**A look at crystals that contain zinc through their volume per atom, elastic constant C13, elastic constant C12 and Young's modulus**

Here are 15 crystals that contain zinc, each with its volume per atom, elastic constant C13, elastic constant C12 and Young's modulus as calculated by PET-MAD-S 1.6. The calculations were run in UPET.

```
crystal      structure  volume per atom (Å³)  C13 (GPa)  C12 (GPa)  Young's modulus (GPa)
Zn5Hg3SeS7        P3m1                 22.27         44      48.81                   62.0
Rb2CaZnF6       P4/mmm                 15.79         35      30.73                   81.1
Zn2SeS            P3m1                 21.15         38      50.06                   83.0
ZnCdSn2As4         I-4                 26.80         45      43.49                   69.7
ZnCdSeS           P3m1                 24.05         40      46.57                   56.3
ZnSn2Te3         P-3m1                 29.11         31      37.95                   41.9
Zn3Te2Se          P3m1                 26.57         28      32.36                   66.0
Zn4TeSeS2         P3m1                 22.52         36      44.61                   77.3
Zn2CdBr4F2      I4/mmm                 24.50         16      24.16                   41.3
Zn2Cd3HgTe6       P3m1                 32.98         27      31.42                   36.4
ZnCd2Br4F2      I4/mmm                 29.82         13      23.17                   26.5
MgZnSe2          P-4m2                 24.47         44      25.11                   59.6
MgZn2Te2Se        P3m1                 28.06         26      28.51                   55.3
ZrZnN2            P3m1                 12.24         98     129.00                  234.1
CaZn3Cu2        P6/mmm                 16.00         63      43.47                   96.1
```

No crystal here exceeds ZrZnN2 in Young's modulus, which reaches 234.1 GPa, and none falls below ZnCd2Br4F2, at 26.5 GPa. As a rule of thumb, the volume per atom runs against the Young's modulus here. A crystal whose Young's modulus is higher mostly has a volume per atom that is smaller. The tendency does not hold everywhere. Compared with ZnCdSeS, ZnCdSn2As4 has a higher Young's modulus (69.7 GPa against 56.3 GPa) but a larger volume per atom (26.80 Å³ against 24.05 Å³). A further exception appears with Zn3Te2Se and MgZnSe2. The Young's modulus of Zn3Te2Se is higher, at 66.0 GPa compared with 59.6 GPa for MgZnSe2, but its volume per atom, 26.57 Å³, is larger than that of MgZnSe2, which is 24.47 Å³.